# Maximum shift of a host atom, defect formation energy and outward shift of the neighbours computed for point defects in crystals that contain silver

For 12 point defects in crystals that contain silver, the table gives the maximum shift of a host atom, defect formation energy and outward shift of the neighbours as calculated in the unnamed code at the r2SCAN level.

| crystal | crystal structure | defect | max. shift of a host atom (Å) | defect formation energy (eV) | mean outward shift of neighbours (Å) |
|---|---|---|---|---|---|
| CrAg2O2 | P-3m1 | O vacancy, cell of 34 atoms | 0.055 | 4.30 | 0.055 |
| Ag3Au | I4/mmm | Ag vacancy (site 2 of 2), cell of 31 atoms | 0.057 | 0.79 | -0.039 |
| AgAu7 | Fm-3m | Au vacancy (next to 2 Ag and 10 Au), cell of 31 atoms | 0.075 | 0.50 | -0.054 |
| TaCr3Ag2S8 | R-3m | Cr-on-Ag antisite, cell of 28 atoms | 0.101 | -0.61 | -0.065 |
| RbAgF3 | cubic perovskite | Rb vacancy, cell of 34 atoms | 0.120 | 5.12 | 0.113 |
| GaAgO2 | P3m1 | Ga-on-Ag antisite, cell of 36 atoms | 0.133 | -2.93 | -0.040 |
| Ca2In8Ag | P4/mmm | In vacancy (site 2 of 3), cell of 32 atoms | 0.180 | 0.87 | -0.062 |
| InAgSe2 | I-42d | In-on-Ag antisite, cell of 32 atoms | 0.217 | 0.87 | 0.207 |
| ScZrAgSe4 | Imma | Zr vacancy, cell of 27 atoms | 0.229 | 7.66 | 0.019 |
| ScAgSn | P-62m | Sc vacancy, cell of 26 atoms | 0.230 | 2.65 | -0.019 |
| CuAgHgGeTe4 | I-4 | Te-on-Ge antisite, cell of 32 atoms | 0.309 | 1.46 | 0.299 |
| Ca2AgAuSb4 | P-4m2 | Ca-on-Sb antisite (site 1 of 3), cell of 32 atoms | 0.463 | -0.78 | -0.355 |

Compared pair by pair, the crystal whose outward shift of the neighbours is larger usually has the higher defect formation energy too. The Te-on-Ge antisite in CuAgHgGeTe4 and the Zr vacancy in ScZrAgSe4 run counter to this tendency. The outward shift of the neighbours of the Te-on-Ge antisite in CuAgHgGeTe4 (0.299 Å) exceeds that of the Zr vacancy in ScZrAgSe4 (0.019 Å), whereas the defect formation energy of the Te-on-Ge antisite in CuAgHgGeTe4 (1.46 eV) is lower than that of the Zr vacancy in ScZrAgSe4 (7.66 eV). The defects are neutral. Their energies refer to atoms exchanged with the pure elements.